We start with a table of 6 crystals of space group R-3m that contain ruthenium. Its columns show the basal-plane Drude plasma energy, formation energy, volume per atom and basal-plane product of resistivity and mean free path, each calculated with VASP at the PBEsol level.

\begin{tabular}{lrrrr}
\hline
crystal & basal-plane Drude plasma energy (eV) & formation energy (eV/atom) & volume per atom (Å³) & basal-plane product of resistivity and mean free path (×10⁻¹⁶ Ω m²) \\
\hline
IrRu & 9.9 & -0.0074 & 13.705 & 3.9 \\
RuMo & 9.3 & 0.1377 & 14.364 & 4.2 \\
CoNiRu2 & 7.8 & 0.1729 & 11.976 & 4.2 \\
NiCuRu2 & 7.4 & 0.2349 & 12.317 & 4.6 \\
NiAgRu2 & 7.1 & 0.3616 & 13.457 & 4.9 \\
CoNi2Ru & 6.9 & 0.1394 & 11.321 & 4.6 \\
\hline
\end{tabular}

The largest volume per atom in this table is that of RuMo, 14.364 Å³, while the smallest is that of CoNi2Ru, 11.321 Å³. The volume per atom and the basal-plane Drude plasma energy tend to rise together in this table, although not without exception. Not every pair follows this. The basal-plane Drude plasma energy of NiAgRu2 (7.1 eV) is lower than that of CoNiRu2 (7.8 eV), even though NiAgRu2 has a larger volume per atom, 13.457 Å³ against 11.976 Å³.